# Calculated distance to the site's neighbours, change in volume per atom and substitution energy for phosphorus-doped crystals

This page lists the distance to the site's neighbours, change in volume per atom and substitution energy of 9 phosphorus-doped crystals. I calculated all values with PET-OMat-S+D3(BJ) in UPET.

```
crystal    crystal structure                     defect  mean distance to neighbours (Å)  change in volume (%)  substitution energy (eV)
Sb4Te3Se3                 Pm  P-doped, cell of 40 atoms                            2.942                -1.554                      0.82
Sb2TeSe2                R-3m  P-doped, cell of 35 atoms                            2.897                -2.429                      0.87
KPt2S3                  R-3m  P-doped, cell of 24 atoms                            2.324                 0.533                      1.08
Ga3InSe3S               P3m1  P-doped, cell of 32 atoms                            2.337                -1.027                      1.35
In4TeSe2S               P3m1  P-doped, cell of 32 atoms                            2.560                -0.379                      1.48
Mo4TeSeS6               P3m1  P-doped, cell of 36 atoms                            2.448                -0.466                      1.51
MoS2                P6_3/mmc  P-doped, cell of 24 atoms                            2.440                -0.608                      1.52
HfSn2SeS5               P3m1  P-doped, cell of 36 atoms                            2.587                -0.334                      1.67
GaAlN2                    Cm  P-doped, cell of 24 atoms                            2.188                 5.646                      3.17
```

The highest substitution energy in the table belongs to P-doped GaAlN2 (3.17 eV), the lowest to P-doped Sb4Te3Se3 (0.82 eV). I see a general tendency for a larger change in volume per atom to go with a higher substitution energy. One exception is P-doped KPt2S3: its change in volume per atom is larger than that of P-doped MoS2 (0.533 % against -0.608 %), yet its substitution energy is lower (1.08 eV against 1.52 eV). The defects are neutral, and their energies are for atoms exchanged with the pure elements.